## Crystals that contain cobalt and their mean nearest-neighbour distance and density

Here we collect the mean nearest-neighbour distance and density of 7 crystals that contain cobalt. The values come from calculations with SevenNet-0+D3(BJ), run in SevenNet.

```
crystal        structure  mean nearest-neighbour distance (Å)  density (g/cm³)
NbCoSn      half-Heusler                                2.562             8.68
CoSi               P2_13                                2.294             6.86
MgZnCo4O8          F-43m                                1.929             5.64
Nb2Co2SnPb         P-4m2                                2.568             9.94
Ga2CoO4           spinel                                1.996             5.85
Zn2Co3O8          P6_3mc                                1.879             5.63
NbCoPb      half-Heusler                                2.594            11.09
```

Of all crystals here, NbCoPb has the largest mean nearest-neighbour distance, with 2.594 Å. At the other end is Zn2Co3O8, with 1.879 Å. Sorted by mean nearest-neighbour distance, the crystals fall in exactly the same order as sorted by density. There is no exception.